Data set on crystals of space group R-3m that contain oxygen, with transverse speed of sound, elastic constant C44, volume per atom and longitudinal speed of sound

The values below were calculated, not measured. They cover transverse speed of sound, elastic constant C44, volume per atom and longitudinal speed of sound for 12 crystals of space group R-3m that contain oxygen and were obtained with MACE-MPA-0 in MACE 0.3.16.

| crystal | transverse speed of sound (km/s) | C44 (GPa) | volume per atom (Å³) | longitudinal speed of sound (km/s) |
|---|---|---|---|---|
| NaAg7O4 | 0.730 | 4.36 | 19.07 | 3.047 |
| Cu3AgO2 | 0.902 | 2.42 | 14.54 | 3.533 |
| Hf2BO | 2.637 | 88.08 | 13.18 | 4.743 |
| LiPO2 | 2.780 | 19.96 | 9.69 | 5.976 |
| Ti3Cd2O8 | 3.133 | 30.13 | 13.27 | 6.427 |
| Mn4C3O | 3.245 | 56.91 | 9.40 | 5.477 |
| Zr5C2O3 | 3.525 | 79.48 | 12.73 | 7.007 |
| Li2NbFe3O8 | 3.554 | 47.55 | 11.58 | 6.602 |
| NbGeO4 | 3.581 | 125.79 | 10.63 | 7.153 |
| ZrNbO4 | 3.652 | 139.84 | 11.00 | 7.704 |
| ScNbO2 | 3.921 | 112.66 | 11.32 | 7.989 |
| Mg3ZnSi2O8 | 5.051 | 96.90 | 9.86 | 8.744 |

In most pairs of crystals, the one with the higher elastic constant C44 also had the higher transverse speed of sound. The comparison of Hf2BO with Li2NbFe3O8 ran the other way. With 88.08 GPa against 47.55 GPa, Hf2BO had the higher elastic constant C44, yet its transverse speed of sound of 2.637 km/s was lower than the 3.554 km/s of Li2NbFe3O8.

In elastic constant C44, the table spanned 2.42 GPa (Cu3AgO2) to 139.84 GPa (ZrNbO4). Of the crystals listed, 4 contain niobium. Their mean elastic constant C44 was 106.46 GPa, that of the others 47.28 GPa.